Results for crystals of space group C2/m, effective electron mass and band gap

Below you'll find effective electron mass and band gap of 8 crystals of space group C2/m, as calculated with PBE in FLEUR. The crystal structures had been relaxed with PBE+D3(BJ) before these calculations. Keep in mind that the mean atomic mass is simply worked out from the formula.

| crystal | electron mass (mₑ) | mean atomic mass (u) | band gap (eV) |
|---|---|---|---|
| GaIn2Se3 | 0.185 | 89.38 | 0.80 |
| LiBiI4 | 0.410 | 120.59 | 1.97 |
| CdHgCl4 | 0.417 | 75.80 | 2.31 |
| CdHgI4 | 0.448 | 136.77 | 1.10 |
| LiBiBr4 | 0.558 | 89.26 | 2.42 |
| CuBiCl4 | 0.703 | 69.05 | 0.67 |
| CuSbCl4 | 0.709 | 54.52 | 0.61 |
| LiBiCl4 | 0.762 | 59.62 | 2.84 |

Crystals with a larger effective electron mass mostly have a lower mean atomic mass, though not in every case. Against the tendency, CdHgI4 and GaIn2Se3 stand the other way round in mean atomic mass: CdHgI4 has the larger effective electron mass (0.448 mₑ vs. 0.185 mₑ), but a mean atomic mass of 136.77 u, which is higher than 89.38 u. Of all entries, LiBiCl4 shows the largest effective electron mass, 0.762 mₑ, and GaIn2Se3 the smallest, 0.185 mₑ.